Calculated density, Young's modulus and mean nearest-neighbour distance of crystals of two elements

For 8 crystals of two elements, the density, Young's modulus and mean nearest-neighbour distance were calculated with PET-MAD-S 1.6 using UPET, and the results are given below.

```
crystal              density (g/cm³)  Young's modulus (GPa)  mean nearest-neighbour distance (Å)
Li5Zn (P-62m)                    1.6                   26.5                                 2.83
YN (rock salt)                   5.8                  284.8                                 2.45
AlNi (CsCl type)                 6.1                  189.4                                 2.48
InN (wurtzite)                   6.9                  144.8                                 2.16
Zn2C (antifluorite)              7.0                  187.9                                 2.22
TlCl (CsCl type)                 7.0                   28.4                                 3.32
TlI (CsCl type)                  7.1                   22.6                                 3.69
AgPt (P4/mmm)                   15.5                  102.2                                 2.81
```

For most crystals in the table, a higher Young's modulus is accompanied by a smaller mean nearest-neighbour distance. Against this tendency, the mean nearest-neighbour distance of YN (2.45 Å) is larger than that of InN (2.16 Å), even though the Young's modulus of YN (284.8 GPa) is higher than that of InN (144.8 GPa). At the upper end of the range of Young's modulus lies YN with 284.8 GPa. At the lower end lies TlI with 22.6 GPa.